Calculated minimum direct gap, electron affinity and ionisation energy of films that contain hydrogen

Calculations with LDA in Quantum ESPRESSO gave the minimum direct gap, electron affinity and ionisation energy shown here. The table contains 6 films that contain hydrogen. Atomic positions and cells were relaxed beforehand with PBEsol.

| crystal | crystal structure | film | minimum direct gap (eV) | electron affinity (eV) | ionisation energy (eV) |
|---|---|---|---|---|---|
| Ge4H(111) | – | 13 Å, H-capped, H at the surface | 0.24 | 4.3 | 4.55 |
| SiGe3H(010) | – | 13 Å, H-capped, H at the surface | 0.24 | 4.2 | 4.42 |
| NaAgH2F4(010) | C2/m | 8.8 Å | 2.51 | 3.6 | 6.08 |
| NaHO(110) | P2_1/m | 9.4 Å | 2.87 | 1.7 | 4.53 |
| Ca2HN(10-10) | P-3m1 | 15.0 Å | 0.76 | 1.6 | 2.23 |
| Rb2CaH4(001) | I4/mmm | 21.9 Å | 2.83 | 1.4 | 4.21 |

The minimum direct gap and the electron affinity tend to move in opposite directions. Where the minimum direct gap is larger, the electron affinity is mostly smaller. NaAgH2F4(010) and Ca2HN(10-10) go against this tendency. NaAgH2F4(010) has the larger minimum direct gap of the two (2.51 eV against 0.76 eV). Yet its electron affinity is larger (3.6 eV against 1.6 eV).